### The minimum direct gap and volume per atom of crystals of space group C2/m

We calculated the minimum direct gap and volume per atom of 14 crystals of space group C2/m using r2SCAN+D3(BJ) as implemented in VASP. The table below collects the values.

```
crystal	minimum direct gap (eV)	volume per atom (Å³)
BiSe2	1.0	27.8
Sb2Se3	0.8	28.0
Sb2S3	1.4	25.4
Hf2SnS6	1.7	22.6
Mo2SeS3	1.6	18.6
Zn3Bi2S2Cl8	3.2	23.6
Zr2Hf3S10	1.3	22.4
BiS2	1.6	24.0
W2TeSe3	1.4	21.9
Sb2S2O	1.5	21.8
MoSeS	1.6	19.2
Sb2Te3	0.4	33.1
Bi2Sb2Te5Se	0.3	33.0
BiTe2	0.5	35.1
```

Crystals with a larger minimum direct gap mostly had a smaller volume per atom. Not every pair followed this tendency. Zn3Bi2S2Cl8 had the larger minimum direct gap (3.2 eV against 1.5 eV for Sb2S2O), yet its volume per atom was larger: 23.6 Å³ against 21.8 Å³. Along the series Sb2S3 1.4 eV, Sb2Se3 0.8 eV, Sb2Te3 0.4 eV, in which one element moved down a group of the periodic table, the minimum direct gap fell at every step. The largest minimum direct gap belonged to Zn3Bi2S2Cl8 (3.2 eV), the smallest to Bi2Sb2Te5Se (0.3 eV).